Crystals of three elements: volume per atom and density

Here are volume per atom and density for 7 crystals of three elements. The calculations used PET-OMat-S and were carried out in UPET 0.3.1. Unlike the other columns, the mean atomic mass needs no calculation. It is fixed by the formula.

| crystal | structure | volume per atom (Å³) | mean atomic mass (u) | density (g/cm³) |
|---|---|---|---|---|
| CoWP | Pnma | 12.23 | 91 | 12.4 |
| TiTa2W2 | Cm | 17.03 | 155 | 15.2 |
| Ta3Nb3Sb2 | R-3 | 18.78 | 133 | 11.8 |
| Ga2InN3 | Cmc2_1 | 13.04 | 49 | 6.3 |
| CoIrRu | Imm2 | 12.99 | 117 | 15.0 |
| FePtGe2 | P2_1 | 14.80 | 99 | 11.1 |
| AlBN2 | R3m | 8.34 | 16 | 3.3 |

Where the volume per atom is larger, the mean atomic mass is usually higher too. Compare Ta3Nb3Sb2 with TiTa2W2. The volume per atom of Ta3Nb3Sb2, 18.78 Å³, is larger than the 17.03 Å³ of TiTa2W2. The mean atomic mass of Ta3Nb3Sb2, 133 u, is lower than the 155 u of TiTa2W2. This goes against the tendency.